Calculated density and mean nearest-neighbour distance of crystals of space group Immm

In this section I turn to 10 crystals of space group Immm. Their density and mean nearest-neighbour distance, as listed below, come from calculations with PET-OMAD-S that I carried out in UPET. Note that only the mean atomic mass is not calculated here: it is determined by the formula.

```
crystal,density (g/cm³),mean nearest-neighbour distance (Å),mean atomic mass (u)
ScAl6Cu6,5.47,2.5434,45.24
Zr2HfO6,7.86,2.1805,50.77
Sn3PbO8,7.55,2.0761,57.61
Ba2CuO3,6.40,2.1825,64.37
Hf3SnO8,8.77,2.0721,65.18
Zr2TaC3,9.20,2.2655,66.57
Hf3CN2,13.67,2.2561,95.92
Sr2CdPt2,9.33,2.8886,135.56
AlW3,15.63,2.6664,144.63
Pt2Mo,18.11,2.7153,162.04
```

By and large, mean atomic mass and density move in the same direction in this table. I note an exception in Ba2CuO3 and Zr2HfO6. Although Ba2CuO3 has a higher mean atomic mass (64.37 u) than Zr2HfO6 (50.77 u), its density of 6.40 g/cm³ is lower than the 7.86 g/cm³ found for Zr2HfO6. One might expect Ba2CuO3, with its heavier atoms, to be denser than Zr2HfO6. It is not, because each atom in Ba2CuO3 occupies 16.692 Å³, compared with 10.729 Å³ in Zr2HfO6, and this extra volume more than offsets the extra mass. The density ranges from 5.47 g/cm³ for ScAl6Cu6 to 18.11 g/cm³ for Pt2Mo. If I take only the 4 crystals that contain oxygen, the mean density comes to 7.64 g/cm³. The remaining crystals give a mean of 11.90 g/cm³.